The volume per atom and density shown for these 8 crystals of the CsCl type are calculated values, obtained with r2SCAN in VASP 6.6.1. The mean atomic mass column is read off the formula, not computed in the runs.

| crystal | mean atomic mass (u) | volume per atom (Å³) | density (g/cm³) |
|---|---|---|---|
| MgO | 20 | 9.07 | 3.7 |
| HfN | 96 | 10.91 | 14.6 |
| AlNi | 43 | 11.72 | 6.1 |
| ClO | 26 | 12.48 | 3.4 |
| VSi | 40 | 12.90 | 5.1 |
| PtGe | 134 | 15.74 | 14.1 |
| MoSb | 109 | 18.04 | 10.0 |
| PbTe | 167 | 31.72 | 8.8 |

- No other crystal in the table reaches the volume per atom of PbTe, 31.72 Å³, and none falls below that of MgO, 9.07 Å³.
- Crystals with a larger volume per atom tend to have a higher mean atomic mass as well.
- ClO and HfN do not fit the pattern. The volume per atom of ClO, 12.48 Å³, is larger than that of HfN, 10.91 Å³, but its mean atomic mass is lower: 26 u versus 96 u.